For 19 crystals of space group R-3m that contain oxygen, the density, band gap and mean nearest-neighbour distance given here were calculated with PBE+D3(BJ), using CP2K 2026.2. No calculation enters the mean atomic mass, which is determined by the formula of each crystal.

```
crystal     density (g/cm³)  band gap (eV)  mean nearest-neighbour distance (Å)  mean atomic mass (u)
InAu3O2                10.5          0.000                                 2.12                122.95
TlAuO2                 12.2          0.000                                 2.41                108.34
HgBiO2                  9.1          0.000                                 2.31                110.39
InAg3O2                 6.8          0.000                                 2.14                 78.40
InCu3O2                 5.9          0.000                                 1.96                 56.24
BaCaO2                  3.4          0.000                                 2.26                 52.35
NaTlO2                  7.8          0.606                                 2.37                 64.84
KTlO2                   7.1          0.896                                 2.45                 68.87
Sr2TeO                  5.2          0.937                                 2.85                 79.71
RbKSn2O3                4.3          1.008                                 2.36                 58.57
Rb2Sn2O3                4.6          1.066                                 2.37                 65.19
K2Sn2O3                 4.0          1.071                                 2.34                 51.94
AlAgO2                  6.2          1.430                                 1.97                 41.71
AlCuO2                  5.1          1.663                                 1.89                 30.63
BaHgO2                  6.2          2.254                                 2.18                 92.48
Sr2SO                   4.3          2.376                                 2.73                 55.82
MgZnO2                  5.2          2.478                                 2.13                 30.42
Cs2ZnSeSO6              4.6          3.311                                 1.97                 48.93
NaLaO2                  5.0          4.029                                 2.49                 48.47
```

For most pairs of crystals in the table, the one with the higher mean atomic mass has the smaller band gap. One departure from this pattern concerns BaHgO2 and BaCaO2. The mean atomic mass of BaHgO2 is higher (92.48 u against 52.35 u), while its band gap is larger (2.254 eV against 0.000 eV). Calculations with PBE+D3(BJ) typically yield band gaps below the measured ones.